## Results for crystals of space group Pmm2 that contain iridium: density of states near the Fermi level, lattice parameter c and lattice parameter b

Below are the density of states near the Fermi level, lattice parameter c and lattice parameter b of 8 crystals of space group Pmm2 that contain iridium. They were calculated, not measured. The method was PBE, and the program was ABINIT. Mean atomic masses come from the formulas alone. No calculation was needed for them.

| crystal | DOS within 0.2 eV of the Fermi level (states/eV per atom) | c (Å) | b (Å) | mean atomic mass (u) |
|---|---|---|---|---|
| TaPtIrW | 0.7 | 4.93 | 4.566 | 188.0 |
| PtIrWMo | 0.5 | 4.90 | 4.487 | 166.8 |
| Ag2AuIr | 0.8 | 4.96 | 4.810 | 151.2 |
| PtIrRuW | 0.9 | 4.84 | 4.422 | 168.1 |
| IrRu3 | 0.9 | 4.73 | 4.318 | 123.9 |
| Co3Ir | 1.1 | 4.43 | 4.130 | 92.3 |
| IrMo3 | 1.1 | 4.95 | 4.587 | 120.0 |
| NbPtIrW | 0.7 | 4.93 | 4.569 | 166.0 |

No crystal in the table exceeds the lattice parameter b of Ag2AuIr, which is 4.810 Å. None falls below that of Co3Ir, which is 4.130 Å. Crystals with a larger lattice parameter c mostly have a larger lattice parameter b as well.